Listed here are 6 crystals of space group P4mm that contain gold with their formation energy, longitudinal speed of sound and elastic constant C13. The values come from calculations with PET-OMat-S, run in UPET 0.3.1.

```
crystal,formation energy (eV/atom),longitudinal speed of sound (km/s),C13 (GPa)
BaHfAl4Au4,-0.4640,3.34,71
GaCoAgAu,0.0009,3.57,108
ZrInAuPd,-0.5216,3.31,59
Fe2Co3Au3,0.0967,4.06,132
ZrInCoAu,-0.2701,3.37,95
ZrInFeAu,-0.2090,3.72,76
```

In most cases, a crystal whose formation energy is higher also has a higher elastic constant C13. Compared with ZrInCoAu, ZrInFeAu has a higher formation energy, −0.2090 eV/atom against −0.2701 eV/atom. Even so, its elastic constant C13 of 76 GPa is lower than that of ZrInCoAu, 95 GPa. Split by whether they contain cobalt, the crystals give mean formation energies of −0.0575 eV/atom for the 3 that do and −0.3982 eV/atom for the others. Of the crystals listed, Fe2Co3Au3 has the highest formation energy, 0.0967 eV/atom, and ZrInAuPd the lowest, −0.5216 eV/atom.